We calculated the density and volume per atom of 14 crystals of space group P6/mmm with PBE as implemented in the unnamed code, and the table that follows reports the values obtained. The mean atomic mass is included for comparison. It follows from the formula and is not an outcome of the calculations.

| crystal | density (g/cm³) | volume per atom (Å³) | mean atomic mass (u) |
|---|---|---|---|
| Na2LuSi | 2.3 | 44 | 62.26 |
| RbBaSi2 | 2.5 | 47 | 69.74 |
| CsSc | 2.5 | 58 | 88.93 |
| Ge5I3 | 2.7 | 57 | 92.98 |
| K2Nb2O | 2.9 | 33 | 56.00 |
| Si3C | 3.1 | 13 | 24.07 |
| Be4Te | 3.4 | 16 | 32.73 |
| Zn2GeN3 | 3.5 | 19 | 40.90 |
| HfS4 | 4.0 | 26 | 61.35 |
| ZrC | 4.7 | 18 | 51.62 |
| RbGe5 | 4.9 | 25 | 74.77 |
| La | 6.2 | 37 | 138.91 |
| Sn2Se | 6.5 | 27 | 105.46 |
| Ta4Ga | 8.8 | 30 | 158.70 |

On the whole, the mean atomic mass is higher where the volume per atom is larger, even if not every pair of crystals follows this pattern. Not all crystals follow the trend, as Na2LuSi and Sn2Se show. The volume per atom is larger for Na2LuSi (44 Å³ versus 27 Å³), but the mean atomic mass of Na2LuSi, 62.26 u, is lower than that of Sn2Se, 105.46 u. Within the table, CsSc has the largest volume per atom, at 58 Å³, while Si3C has the smallest, at 13 Å³.